For 11 crystals that contain aluminium, the table reports volume per atom, transverse speed of sound and elastic constant C33 as obtained from calculations with r2SCAN. These calculations were carried out in GPAW 26.7.0. Mean atomic masses are fixed by the composition. They do not depend on the calculations.

| crystal | structure | volume per atom (Å³) | mean atomic mass (u) | transverse speed of sound (km/s) | C33 (GPa) |
|---|---|---|---|---|---|
| NaAlCd2Te4 | I-42m | 34.6 | 98.1 | 1.5 | 37.0 |
| AlCd2AgTe4 | I-42m | 32.8 | 108.8 | 1.7 | 55.8 |
| AlCd2CuTe4 | I-42m | 31.0 | 103.2 | 1.9 | 65.2 |
| Mg2AlAgSe4 | I-42m | 25.5 | 62.4 | 2.1 | 64.0 |
| TaAl | P4/mmm | 16.6 | 104.0 | 2.2 | 230.7 |
| AlCdAsSe | R3m | 25.4 | 73.3 | 2.4 | 125.2 |
| Zn2AlAgS4 | I-42m | 20.3 | 49.2 | 2.7 | 97.9 |
| Al3In3As5P | P3m1 | 25.1 | 69.2 | 2.8 | 136.3 |
| Al3CuAs2Se2 | P-4m2 | 22.3 | 56.5 | 3.0 | 103.5 |
| Al2Cu | I4/mcm | 14.5 | 39.2 | 3.1 | 201.7 |
| MgAl | P4/mmm | 18.9 | 25.6 | 4.1 | 107.5 |

The transverse speed of sound ranges from 1.5 km/s for NaAlCd2Te4 to 4.1 km/s for MgAl. Where the transverse speed of sound is higher, the mean atomic mass is usually lower. The trend does not hold for TaAl relative to NaAlCd2Te4. The transverse speed of sound is higher for TaAl (2.2 km/s) than for NaAlCd2Te4 (1.5 km/s). The mean atomic mass of TaAl (104.0 u) is nonetheless higher than that of NaAlCd2Te4 (98.1 u). The mean transverse speed of sound is 1.7 km/s over the 3 crystals that contain tellurium. Over all other crystals it is 2.8 km/s.